Values of volume per atom, longitudinal speed of sound, density and band gap for a set of crystals of space group R-3m that contain selenium

Here are 8 crystals of space group R-3m that contain selenium with their volume per atom, longitudinal speed of sound, density and band gap, calculated with PBE using GPAW.

| crystal | volume per atom (Å³) | longitudinal speed of sound (km/s) | density (g/cm³) | band gap (eV) |
|---|---|---|---|---|
| Li4SeS | 16.898 | 5.806 | 2.27 | 3.009 |
| Ge2SeS | 21.268 | 4.976 | 5.00 | 0.000 |
| Ge2TeSe | 24.707 | 4.329 | 5.91 | 0.279 |
| Sn2TeSe | 30.085 | 3.672 | 6.13 | 0.000 |
| SnPbSe2 | 28.791 | 3.483 | 6.98 | 0.000 |
| CdPbSe2 | 26.544 | 3.317 | 7.47 | 0.429 |
| Pb2TeSe | 32.440 | 3.107 | 7.95 | 0.578 |
| Hg2SeS | 23.043 | 3.033 | 9.23 | 0.000 |

In terms of longitudinal speed of sound, the range runs from 3.033 km/s for Hg2SeS up to 5.806 km/s for Li4SeS. Sorted by longitudinal speed of sound, the crystals stand in exactly the reverse order from that by density, without exception. In the series Ge2TeSe 4.329 km/s, Sn2TeSe 3.672 km/s, Pb2TeSe 3.107 km/s, only one element changes, moving down its group, and the longitudinal speed of sound goes down every time.